Change in volume per atom and distance to the site's neighbours of point defects in crystals that contain silver

Calculated values of change in volume per atom and distance to the site's neighbours are given below for 9 point defects in crystals that contain silver. All were obtained with EAM using LAMMPS.

| crystal | crystal structure | defect | change in volume (%) | mean distance to neighbours (Å) |
|---|---|---|---|---|
| CoAg | R-3m | Ni-doped, cell of 32 atoms | -1.10 | 2.67 |
| Ag | fcc | 3.7% Fe | -1.00 | 2.85 |
| TiAg | P4/nmm | Cu-doped, cell of 32 atoms | -0.84 | 2.89 |
| Ag3Au | P-6m2 | 11.1% Pt | -0.56 | 2.85 |
| AgAu3 | Cu3Au type | Pd-doped, cell of 32 atoms | -0.29 | 2.85 |
| AgAuPd2 | P2/m | Pt-doped, cell of 32 atoms | -0.10 | 2.80 |
| CoCuAg | P3m1 | Fe-doped, cell of 27 atoms | 0.20 | 2.67 |
| Co2Ag | CdI2 type | 12.5% Au | 3.06 | 2.69 |
| Al6Ag | C2/m | 4.17% Pb | 4.29 | 3.03 |

The distance to the site's neighbours and the change in volume per atom do not appear to be related in any clear way here. Among the crystals listed, Al6Ag with 4.17% Pb has the largest change in volume per atom, at 4.29 %, and Ni-doped CoAg the smallest, at -1.10 %.